Table: density, mean nearest-neighbour distance and band gap of crystals of space group P3m1 that contain sulfur

We look at 10 crystals of space group P3m1 that contain sulfur. Their density, mean nearest-neighbour distance and band gap were calculated with vdW-DF-C09. The code was SIESTA. Note on the mass column: it is taken from the formula, not from the calculations.

| crystal | mean atomic mass (u) | density (g/cm³) | mean nearest-neighbour distance (Å) | band gap (eV) |
|---|---|---|---|---|
| Hg2SeS | 128 | 7.603 | 2.6027 | 0.00 |
| Cd2SeS | 84 | 5.168 | 2.5734 | 0.68 |
| Hf3PtSe5S3 | 102 | 7.439 | 2.5726 | 0.30 |
| Cd4TeS3 | 84 | 5.131 | 2.5664 | 0.00 |
| Mo2TeSe2S | 85 | 6.794 | 2.5408 | 0.56 |
| Ti2Se3S | 61 | 4.985 | 2.5042 | 0.00 |
| Mo2Se3S | 77 | 6.576 | 2.4983 | 0.67 |
| ReSeS | 99 | 9.015 | 2.4656 | 0.00 |
| MgZnSeS | 50 | 3.688 | 2.4019 | 2.07 |
| Zn2TeS | 73 | 5.134 | 2.4006 | 0.40 |

There is a tendency here. A higher mean atomic mass mostly means a larger mean nearest-neighbour distance. ReSeS and Cd2SeS are one exception. The mean atomic mass of ReSeS is higher (99 u against 84 u). But its mean nearest-neighbour distance is smaller (2.4656 Å against 2.5734 Å). The mean nearest-neighbour distance ranges from 2.4006 Å for Zn2TeS to 2.6027 Å for Hg2SeS.